## Table of densities of states near the Fermi level for crystals of space group R-3

For 10 crystals of space group R-3, the table gives the densities of states near the Fermi level. The values come from calculations with PBE, carried out in GPAW. Before these calculations, the structures were relaxed with PBEsol. No calculation enters the mean atomic mass. It is derived from the formula of each crystal.

| crystal | mean atomic mass (u) | DOS within 0.2 eV of the Fermi level (states/eV per atom) |
|---|---|---|
| Li2BiSbS6 | 53.7 | 0.65 |
| CuSnF6 | 37.0 | 0.51 |
| La2PtSnO6 | 68.8 | 0.43 |
| Li2NbOsO6 | 39.3 | 0.43 |
| NbAg2OsO6 | 59.5 | 0.42 |
| TiFeO3 | 30.3 | 0.39 |
| PtSnBi2O6 | 82.8 | 0.28 |
| Ag6Au | 120.6 | 0.25 |
| Sn | 118.7 | 0.20 |
| Ge | 72.6 | 0.12 |

On the whole, the crystals with the higher mean atomic mass are those with the lower density of states near the Fermi level. Li2BiSbS6 and TiFeO3 form an exception. The mean atomic mass of Li2BiSbS6 (53.7 u) is higher than that of TiFeO3 (30.3 u). Even so, the density of states near the Fermi level of Li2BiSbS6 (0.65 states/eV per atom) is higher than that of TiFeO3 (0.39 states/eV per atom). Among these crystals, Li2BiSbS6 reaches the highest density of states near the Fermi level. The crystal with the lowest density of states near the Fermi level is Ge. Such calculations cannot establish that all of these crystals can be made. Some of them have only been described on paper.